This section reports the effective hole mass and effective electron mass of 11 crystals that contain indium. The values were calculated with VASP 6.6.1, using PBE.

| crystal | hole mass (mₑ) | electron mass (mₑ) |
|---|---|---|
| La2InBiO6 (P-6m2) | 1.157 | 0.70 |
| Sc4Al3InN8 (C2/m) | 0.458 | 0.48 |
| Y2ScInN4 (I-4m2) | 0.415 | 0.32 |
| Y2ScIn3N6 (Pm) | 0.678 | 0.29 |
| Cs2InBiBr5Cl (I4mm) | 0.113 | 0.20 |
| ScAl2Ga4InN8 (I-4m2) | 0.479 | 0.19 |
| Lu2AlGaIn2N6 (Pm) | 0.668 | 0.16 |
| AlGa3InN5 (P1) | 0.388 | 0.15 |
| Al8GaInAs10 (Cm) | 0.212 | 0.09 |
| Ga3In2P5 (C2) | 0.165 | 0.07 |
| GaIn5P6 (P-4m2) | 0.112 | 0.05 |

A broad positive relation between effective electron mass and effective hole mass is observed: a larger effective electron mass mostly goes with a larger effective hole mass. This does not hold for Y2ScInN4 compared with Lu2AlGaIn2N6. With a larger effective electron mass, 0.32 mₑ versus 0.16 mₑ, Y2ScInN4 nonetheless has a smaller effective hole mass, 0.415 mₑ versus 0.668 mₑ.

The smallest effective electron mass was calculated for GaIn5P6, 0.05 mₑ, whereas La2InBiO6 reaches the largest effective electron mass in the set, 0.70 mₑ. Averaged over the 6 crystals that contain gallium, the effective electron mass is 0.12 mₑ. For the remaining crystals the mean is 0.40 mₑ.